**Density and volume per atom of crystals of space group Cmcm**

Using GPAW 26.7.0 with PBEsol, we calculated the density and volume per atom for 11 crystals of space group Cmcm. The table shows what came out.

```
crystal   density (g/cm³)  volume per atom (Å³)
BaS2                 3.67                 30.36
Si3Ge                3.14                 20.76
Ag2S                 7.10                 19.31
Ca2AuN               6.28                 19.25
YAl2Ni               4.82                 17.36
VSe                  6.43                 16.79
ZrNi                 7.72                 16.12
Cu3Ag3Pt            11.83                 14.22
TiPO4                3.70                 10.68
TiAl2N3              3.87                 10.30
Li4GeO4              3.06                  9.90
```

For these crystals, the density and the volume per atom seem to vary independently of each other. To obtain a density, we divide the mean atomic mass by the volume per atom. For a mass in u and a volume in Å³, the quotient times 1.6605 is the density in g/cm³.